The table contains 11 crystals that contain niobium. For each crystal it shows the longitudinal speed of sound, density of states near the Fermi level, transverse speed of sound and bulk modulus, calculated with PBEsol in the unnamed code.

| crystal | longitudinal speed of sound (km/s) | DOS within 0.2 eV of the Fermi level (states/eV per atom) | transverse speed of sound (km/s) | bulk modulus (GPa) |
|---|---|---|---|---|
| Nb2W2CN (P4mm) | 6.555 | 0.35 | 3.70 | 316 |
| NbPtRh2 (P4/mmm) | 5.900 | 0.66 | 3.30 | 285 |
| TiTaNbN3 (Amm2) | 7.825 | 0.48 | 4.64 | 318 |
| Ti2NbMoN4 (Cmmm) | 8.559 | 0.49 | 4.62 | 325 |
| NbAl6W (P4/mmm) | 6.660 | 0.45 | 3.91 | 143 |
| Nb2VRe (P2/m) | 5.539 | 0.75 | 2.73 | 235 |
| Nb3Si (Pm-3n) | 6.354 | 1.25 | 3.41 | 196 |
| NbAl5Co4 (P4/mmm) | 7.255 | 0.53 | 4.20 | 183 |
| NbVCS (R3m) | 7.417 | 0.53 | 4.12 | 205 |
| Nb3AlRu2 (P4/mmm) | 5.741 | 0.78 | 2.90 | 192 |
| Nb2W2CN3 (P3m1) | 7.526 | 0.25 | 4.49 | 361 |

- The table shows a tendency for the transverse speed of sound to increase with the longitudinal speed of sound. Some crystals do not fit this tendency.
- Ti2NbMoN4 and TiTaNbN3 do not follow this tendency. Ti2NbMoN4 has the higher longitudinal speed of sound (8.559 km/s against 7.825 km/s), but its transverse speed of sound is lower (4.62 km/s against 4.64 km/s).
- The highest transverse speed of sound in the table belongs to TiTaNbN3 (4.64 km/s), and the lowest to Nb2VRe (2.73 km/s).